A table of volume per atom and density for crystals that contain cobalt

The 9 crystals that contain cobalt in the table were treated with PET-OMAD-S in UPET, and their volume per atom and density are given as calculated.

```
crystal      structure  volume per atom (Å³)  density (g/cm³)
Al5Co2            C2/m                13.430              4.5
Co2PdRuSi8      P4/mmm                13.783              5.5
CoNiSi2           P2_1                10.791              6.7
TiCo6Ge6        P6/mmm                12.444              8.6
CoTe2             Pa-3                20.126              8.6
CoCuAgSn          Pmmm                14.431             10.0
CoPtSi2           P2_1                12.392             10.4
TiTaNbCo9         P4mm                11.337             10.4
Ti2Ta2NbCo5     P4/mmm                13.195             10.6
```

The density and the volume per atom show no clear relation in this table. Density follows directly from two quantities: the mean atomic mass and the volume per atom. Their ratio, in u per Å³, times 1.6605 gives g/cm³. The volume per atom ranges from 10.791 Å³ for CoNiSi2 to 20.126 Å³ for CoTe2.